**Mean nearest-neighbour distance and surface energy of films with (110) faces**

Below are mean nearest-neighbour distance and surface energy of 15 films with (110) faces. All values were calculated with PET-OMat-S+D3(BJ) using UPET.

| crystal | crystal structure | film | mean nearest-neighbour distance (Å) | surface energy (J/m²) |
|---|---|---|---|---|
| HgTe(110) | zinc blende | 6.9 Å | 2.8080 | 0.286 |
| NaI(110) | rock salt | 11.3 Å | 3.1298 | 0.335 |
| CdTe(110) | zinc blende | 7.0 Å | 2.7972 | 0.378 |
| ZnTe(110) | zinc blende | 8.7 Å | 2.6047 | 0.448 |
| AgGaS2(110) | I-42d | 4.0 Å | 2.2837 | 0.515 |
| GaSb(110) | zinc blende | 17.3 Å | 2.6522 | 0.667 |
| ZnS(110) | zinc blende | 13.3 Å | 2.3005 | 0.690 |
| Ag4WO4(110) | I4/mmm | 9.9 Å | 2.0992 | 0.719 |
| In2AsP(110) | I-42d | 12.9 Å | 2.5681 | 0.722 |
| TiO2(110) | C2/m | 3.6 Å | 1.8256 | 0.741 |
| GaP(110) | zinc blende | 7.7 Å | 2.3411 | 1.022 |
| SiO2(110) | I-4 | 18.5 Å | 1.6099 | 1.696 |
| LuNiP(110) | half-Heusler | 6.1 Å | 2.4032 | 1.853 |
| BAs(110) | zinc blende | 6.8 Å | 2.0284 | 1.892 |
| ZrPtSi(110) | half-Heusler | 10.8 Å | 2.5524 | 2.394 |

NaI(110) has the largest mean nearest-neighbour distance in the table, 3.1298 Å, and SiO2(110) the smallest, 1.6099 Å. Crystals with a higher surface energy mostly have a smaller mean nearest-neighbour distance. ZrPtSi(110) and Ag4WO4(110) go against this: ZrPtSi(110) has the higher surface energy (2.394 J/m² against 0.719 J/m²), yet its mean nearest-neighbour distance is larger, 2.5524 Å against 2.0992 Å.